Below you will find 7 crystals that contain niobium. Their densities of states near the Fermi level were calculated with PBE, and FLEUR MaX-R8.1 was the program used. One detail to keep in mind is that the crystal structures were relaxed with PBEsol before these calculations were made. Strictly speaking, the mean atomic mass is not a result of these calculations but a value that follows from the formula.

| crystal | structure | mean atomic mass (u) | DOS within 0.2 eV of the Fermi level (states/eV per atom) |
|---|---|---|---|
| TaNbRu6 | P4/mmm | 110 | 1.1 |
| NbMo5 | Cmmm | 95 | 0.5 |
| NbCo6W | P-6m2 | 79 | 1.0 |
| HfNb2N3 | I4/mmm | 68 | 0.4 |
| Nb3P2C | R32 | 59 | 0.7 |
| NbMoCN | C2 | 54 | 0.2 |
| Zr2NbCN2 | P3m1 | 53 | 0.3 |

Next, compare density of states near the Fermi level and mean atomic mass. In this table, a higher density of states near the Fermi level usually goes along with a higher mean atomic mass. Looking closely, NbCo6W and NbMo5 do not fit the pattern. The density of states near the Fermi level is 1.0 states/eV per atom for NbCo6W and 0.5 states/eV per atom for NbMo5, while the mean atomic mass is 79 u for NbCo6W and 95 u for NbMo5, so the mean atomic mass of NbCo6W is lower.